We report the elastic constant C13 and density of states near the Fermi level of 8 crystals of the WC type. The values were obtained from PBE calculations in VASP 6.6.1.

```
crystal  C13 (GPa)  DOS within 0.2 eV of the Fermi level (states/eV per atom)
ZrN             79                                                      0.771
TaN            145                                                      0.035
CdPd            92                                                      0.410
VN             127                                                      0.157
InCd            30                                                      0.449
TaP            157                                                      0.150
MoC            163                                                      0.217
MoSb           127                                                      0.503
```

A higher elastic constant C13 generally goes with a lower density of states near the Fermi level, although not in every case. MoC and TaN run against this tendency. MoC has the higher elastic constant C13 of the two (163 GPa against 145 GPa), yet its density of states near the Fermi level is higher (0.217 states/eV per atom against 0.035 states/eV per atom).